# Crystals that contain phosphorus compared by mean nearest-neighbour distance, formation energy and density

We calculate the mean nearest-neighbour distance, formation energy and density of 8 crystals that contain phosphorus with MACE-MPA-0 in MACE and collect the values in the table below.

| crystal | mean nearest-neighbour distance (Å) | formation energy (eV/atom) | density (g/cm³) |
|---|---|---|---|
| In6As5P (Cm) | 2.6465 | -0.244 | 5.20 |
| Mg2CdP2 (P-4m2) | 2.6294 | -0.363 | 3.71 |
| GaIn2As2P (Imm2) | 2.5126 | -0.274 | 5.01 |
| BaNi2P2 (I4/mmm) | 2.4677 | -0.796 | 5.63 |
| AlGaIn2P4 (P-42m) | 2.4493 | -0.366 | 3.95 |
| Ga2CuPS2 (I-4m2) | 2.3363 | -0.515 | 4.15 |
| AlPSe4 (I-4) | 2.2742 | -0.382 | 3.69 |
| GaPO4 (C222_1) | 1.5944 | -2.309 | 2.93 |

In most pairs of crystals, the one with the higher formation energy also has the larger mean nearest-neighbour distance. AlPSe4 and BaNi2P2 go against this tendency: AlPSe4 has the higher formation energy (-0.382 eV/atom against -0.796 eV/atom), yet its mean nearest-neighbour distance is smaller (2.2742 Å against 2.4677 Å).